### Results for crystals of space group F-43m: density of states near the Fermi level and net spin moment per atom

The values in this table were calculated, not taken from elsewhere: density of states near the Fermi level and net spin moment per atom for 9 crystals of space group F-43m, from LDA runs in VASP. The geometries came from an earlier relaxation with PBEsol.

```
crystal	DOS within 0.2 eV of the Fermi level (states/eV per atom)	net moment per atom (μB)
YNbFe4	1.2	0.90
YZrFe4	1.0	0.93
YHfFe4	0.9	0.94
TiNbCo4	1.5	0.00
TiCo4Mo	1.8	0.00
AlCo4Mo	1.4	0.00
Mn2IrGe	0.8	0.75
AlCoNiRu	1.2	0.41
LiTiFePt	1.0	0.02
```

There was a general tendency for a larger net spin moment per atom to go with a lower density of states near the Fermi level. One exception was YNbFe4: its net spin moment per atom was larger than that of LiTiFePt (0.90 μB against 0.02 μB), yet its density of states near the Fermi level was higher (1.2 states/eV per atom against 1.0 states/eV per atom).